Table of maximum atomic spin moment and gap between filled and empty levels: point defects in crystals that contain antimony

We calculated the maximum atomic spin moment and gap between filled and empty levels of 6 point defects in crystals that contain antimony with LDA in SIESTA 5.4.2 and give the results in the table. Before these calculations, the structures had been relaxed with r2SCAN.

```
crystal,crystal structure,defect,max. spin moment of an atom (μB),gap between filled and empty levels (eV)
Ga2SbAs,P3m1,"Sb-on-Ga antisite (next to 1 As and 3 Sb), cell of 36 atoms",0.0,0.00
SrZnSbF,P4/nmm,"Zn interstitial, cell of 33 atoms",0.0,0.00
AlGa5Sb6,P3m1,"Ga vacancy (site 1 of 5), cell of 35 atoms",0.2,0.00
Mg2InSbN4,Pmn2_1,"Na-doped, cell of 64 atoms",0.5,0.00
BaMn2Sb2,I4/mmm,"H interstitial, cell of 26 atoms",3.8,0.10
CaSb2O6,P-31m,4.17% N,0.8,1.03
```

The maximum atomic spin moment and the gap between filled and empty levels tend to go together. A larger maximum atomic spin moment usually comes with a larger gap between filled and empty levels. This does not hold for the H interstitial in BaMn2Sb2 against CaSb2O6 with 4.17% N. With 3.8 μB its maximum atomic spin moment is larger than the 0.8 μB of CaSb2O6 with 4.17% N, but its gap between filled and empty levels is smaller: 0.10 eV compared with 1.03 eV.